**Computed effective hole mass, shear modulus and Debye temperature across crystals of space group F-43m**

The table lists the effective hole mass, shear modulus and Debye temperature of 13 crystals of space group F-43m, calculated with PBE in VASP.

<table>
<tr><th>crystal</th><th>hole mass (mₑ)</th><th>shear modulus (GPa)</th><th>elastic Debye temperature (K)</th></tr>
<tr><td>NaLiSiH6</td><td>0.66</td><td>20.71</td><td>637</td></tr>
<tr><td>SiGe5N8</td><td>0.71</td><td>171.87</td><td>818</td></tr>
<tr><td>Hf5SiN8</td><td>0.72</td><td>107.05</td><td>473</td></tr>
<tr><td>Zr5SiN8</td><td>0.75</td><td>79.17</td><td>541</td></tr>
<tr><td>LiAl5S8</td><td>0.85</td><td>37.84</td><td>482</td></tr>
<tr><td>ZnAl4CdO8</td><td>0.88</td><td>79.04</td><td>623</td></tr>
<tr><td>Al5AuS8</td><td>0.94</td><td>33.88</td><td>379</td></tr>
<tr><td>ZnIn4HgS8</td><td>1.06</td><td>23.57</td><td>254</td></tr>
<tr><td>MgSc4ZnO8</td><td>1.09</td><td>74.29</td><td>632</td></tr>
<tr><td>BaSrHfTiO6</td><td>1.19</td><td>99.71</td><td>534</td></tr>
<tr><td>CsRbTeBr6</td><td>1.97</td><td>4.38</td><td>104</td></tr>
<tr><td>GaCo4AuS8</td><td>2.56</td><td>49.93</td><td>394</td></tr>
<tr><td>CsRbPtCl6</td><td>3.38</td><td>5.36</td><td>127</td></tr>
</table>

On the whole, the Debye temperature falls as the effective hole mass rises. Compare MgSc4ZnO8 with Hf5SiN8: the effective hole mass is 1.09 mₑ against 0.72 mₑ, so larger for MgSc4ZnO8, while the Debye temperature of MgSc4ZnO8 is higher, 632 K against 473 K. Another exception is BaSrHfTiO6. Although it has a larger effective hole mass than Al5AuS8 (1.19 mₑ compared with 0.94 mₑ), its Debye temperature of 534 K is higher than the 379 K found for Al5AuS8.